Crystals that contain strontium: volume per atom and longitudinal speed of sound

The following table covers 15 crystals that contain strontium. The volume per atom and longitudinal speed of sound given there were calculated in MACE with MACE-MPA-0.

```
crystal	structure	volume per atom (Å³)	longitudinal speed of sound (km/s)
Sr2SiGeO6	Fm-3m	10.7	7.7
Sr2MnAlO5F	Pmmm	11.5	7.1
Sr2TiGeO6	Fm-3m	11.8	7.6
Sr2ScRuO6	Fm-3m	13.2	6.9
BaSrTiSnO6	Pmmm	13.4	6.6
Sr2HfTaO6	C2/m	13.6	5.4
SrCaRh3O8	R3m	13.7	5.4
Sr2NbSnO6	P4/m	13.8	6.1
SrSn2PbO6	P4/mmm	13.9	5.8
Sr2HfNbO6	P4/mmm	13.9	6.5
Sr2TiBiO6	P4/mmm	14.4	6.0
SrHf2SnO6	Pmm2	14.5	5.5
BaSrHf2O6	Pmm2	14.5	6.1
Sr2HfPbO6	C2/m	14.5	5.5
SrLaSn8	Amm2	28.6	3.1
```

There is a general tendency for the longitudinal speed of sound to be lower where the volume per atom is larger. An exception can be seen in BaSrHf2O6, whose volume per atom (14.5 Å³) is larger than that of Sr2HfTaO6 (13.6 Å³), while its longitudinal speed of sound (6.1 km/s) is higher than that of Sr2HfTaO6 (5.4 km/s). The mean volume per atom is 16.8 Å³ for the 5 crystals that contain tin, against 13.2 Å³ for the rest.